Listed below are 12 crystals of space group P-3m1 that contain arsenic together with their elastic constant C13 and lattice parameter a. Each value is the result of a PET-OMAD-S calculation performed in UPET.

```
crystal     C13 (GPa)  a (Å)
Al3AsP2            72   3.58
AlIn2As3           56   3.89
Mg3As2             30   4.26
BaSrPt2As2         38   4.27
CaMg2As2           26   4.33
BaPb2As2           22   5.16
SrCd2As2           30   4.44
CaMg2SbAs          24   4.48
SrMg2As2           24   4.40
BaMg2As2           25   4.47
SrHg2As2           31   4.49
SrZn2As2           33   4.19
```

As a rule, the crystals whose elastic constant C13 is higher are those whose lattice parameter a is smaller. The tendency is not without exceptions. The tendency does not hold for SrHg2As2 and SrMg2As2: with 31 GPa the elastic constant C13 of SrHg2As2 is higher than the 24 GPa of SrMg2As2, while the lattice parameter a of SrHg2As2, 4.49 Å, is larger than that of SrMg2As2, 4.40 Å.

The sequence SrZn2As2 33 GPa, SrCd2As2 30 GPa, SrHg2As2 31 GPa replaces one element by the next heavier member of its group. The elastic constant C13 neither rises nor falls consistently along it. No crystal in the table exceeds the elastic constant C13 of Al3AsP2, which is 72 GPa, and none falls below that of BaPb2As2, which is 22 GPa.